The table below lists the distance to the site's neighbours and change in volume per atom of 8 point defects in crystals that contain barium, all of which were calculated with PBEsol in VASP.

\begin{tabular}{lrrrr}
\hline
crystal & crystal structure & defect & mean distance to neighbours (Å) & change in volume (\%) \\
\hline
Ba2PbO4 & I4/mmm & 5\% Cl & 2.565 & 5.2 \\
Ba2TiSnO6 & Amm2 & 16.7\% F & 2.239 & 4.7 \\
BaO2 & I4/mmm & 10\% F & 2.179 & 2.1 \\
Ba2Zr6BCl17 & I4/m & Se-doped, cell of 26 atoms & 2.596 & 0.7 \\
BaZrO3 & cubic perovskite & Sc-doped, cell of 40 atoms & 2.104 & -0.1 \\
BaSi2 & Pnma & 6.25\% Cl & 3.025 & -0.4 \\
BaFe2S4 & P6\_322 & Co-doped, cell of 28 atoms & 2.124 & -0.9 \\
BaB6 & Pm-3m & Sr-doped, cell of 28 atoms & 3.109 & -1.1 \\
\hline
\end{tabular}

Across this table, the change in volume per atom and the distance to the site's neighbours show no clear relation to each other. The change in volume per atom spans a range from -1.1 % for Sr-doped BaB6 up to 5.2 % for Ba2PbO4 with 5% Cl.